I run optB88-vdW calculations in Quantum ESPRESSO for 11 crystals that contain germanium, and the table shows the resulting band gaps. The geometries are those relaxed with rev-vdW-DF2, a separate step with another method. No calculation goes into the mean atomic mass. The formula fixes it.

\begin{tabular}{lrrr}
\hline
crystal & structure & band gap (eV) & mean atomic mass (u) \\
\hline
Y2Ge2Te5 & P-3m1 & 0.964 & 106.8 \\
GePb2C2 & R3m & 0.000 & 102.2 \\
Sc2Ge2Te5 & P3m1 & 0.000 & 97.0 \\
GeSe & Pnma & 0.695 & 75.8 \\
Ge2SeS & Pmn2\_1 & 0.856 & 64.1 \\
Ge2SeS & Pmc2\_1 & 0.967 & 64.1 \\
GeSn3O4 & C2/m & 1.721 & 61.6 \\
Ge2BrN & Pmn2\_1 & 0.976 & 59.8 \\
Si3GeSnC3 & P3m1 & 0.000 & 39.0 \\
Si2GeC2 & R3m & 0.000 & 30.6 \\
Si4GeC5 & R3m & 0.000 & 24.5 \\
\hline
\end{tabular}

Y2Ge2Te5 has a mean atomic mass of 106.8 u and Ge2BrN one of 59.8 u, although their band gap is almost the same (0.964 eV and 0.976 eV). I see no clear relation between the band gap and the mean atomic mass in this table. The mean band gap is 0.000 eV among the crystals that contain carbon (there are 4) and 0.883 eV among the others.